I used UPET with PET-OMat-S+D3(BJ) to calculate the mean nearest-neighbour distance, transverse speed of sound and density of 8 crystals of three elements. The table collects the results.

<table>
<tr><th>crystal</th><th>mean nearest-neighbour distance (Å)</th><th>transverse speed of sound (km/s)</th><th>density (g/cm³)</th></tr>
<tr><td>BaSbBr (Fdd2)</td><td>3.107</td><td>1.401</td><td>4.9</td></tr>
<tr><td>Bi3As5Te6 (Pm)</td><td>2.799</td><td>1.728</td><td>7.4</td></tr>
<tr><td>GaInSb2 (P3m1)</td><td>2.708</td><td>1.918</td><td>5.6</td></tr>
<tr><td>MgPbP2 (I-42d)</td><td>2.547</td><td>2.039</td><td>4.7</td></tr>
<tr><td>Zn2SeS (P-4m2)</td><td>2.370</td><td>2.534</td><td>4.8</td></tr>
<tr><td>YSc2N3 (P-3m1)</td><td>2.290</td><td>5.358</td><td>5.0</td></tr>
<tr><td>YInN2 (P-4m2)</td><td>2.213</td><td>2.341</td><td>5.7</td></tr>
<tr><td>Ga2InN3 (P3m1)</td><td>1.978</td><td>3.619</td><td>6.4</td></tr>
</table>

Crystals with a higher transverse speed of sound mostly have a smaller mean nearest-neighbour distance. The tendency does not hold for Zn2SeS and YInN2. The transverse speed of sound of Zn2SeS is higher (2.534 km/s against 2.341 km/s), but its mean nearest-neighbour distance (2.370 Å) is larger than that of YInN2 (2.213 Å).

The transverse speed of sound of YSc2N3, 5.358 km/s, is the highest in the table, and that of BaSbBr, 1.401 km/s, is the lowest. The 3 crystals that contain nitrogen have a mean transverse speed of sound of 3.773 km/s, the others one of 1.924 km/s.